Shear modulus and volume per atom of crystals that contain carbon

Below you will find 19 crystals that contain carbon with their shear modulus and volume per atom, all of them computed with PET-OMAD-S in UPET.

```
crystal      structure  shear modulus (GPa)  volume per atom (Å³)
ScTaC2            Imma               172.01                 11.37
Si3Ge2PbC2        Cmm2                46.62                 16.87
Hf4Ta2CN5        P-3m1               146.69                 11.16
TiWC             I-4m2                89.68                 12.57
Ta4VWC6           P3m1               159.93                 10.47
Ta3VMoC5           R3m               157.33                 10.36
TaNbW2C2N2        Pmm2               217.27                 10.50
TaVC2           P4/mmm               168.13                  9.99
WMoC2            P-3m1               249.46                 10.32
AlMo3C2       P6_3/mmc               102.72                 12.11
Ti3Al2W3C4        P3m1               126.73                 12.01
W2C               Pbcn               132.79                 12.34
Ta4Nb2AsPC4         Cm                72.30                 13.96
SiC          NiAs type               175.10                  8.34
TaSi3C4             Cm               115.48                 10.63
TaMoC2            Pmm2               168.12                 10.71
TiTa3C4          Pm-3m               165.35                 10.70
Hf3CN2            C2/m               166.61                 11.66
Hf5NbAl2C4        P3m1               108.32                 14.68
```

The volume per atom and the shear modulus mostly move in opposite directions here: when the volume per atom is larger, the shear modulus tends to be lower. This does not hold for ScTaC2 and Ta3VMoC5. Although ScTaC2 has a larger volume per atom, 11.37 Å³ against 10.36 Å³, its shear modulus of 172.01 GPa is higher than the 157.33 GPa of Ta3VMoC5. Compare Ta4VWC6 and WMoC2. Their volumes per atom are 10.47 Å³ and 10.32 Å³, nearly equal, but their shear moduli are 159.93 GPa and 249.46 GPa.

These results don't settle whether the crystals can be made. Some of them exist only on paper.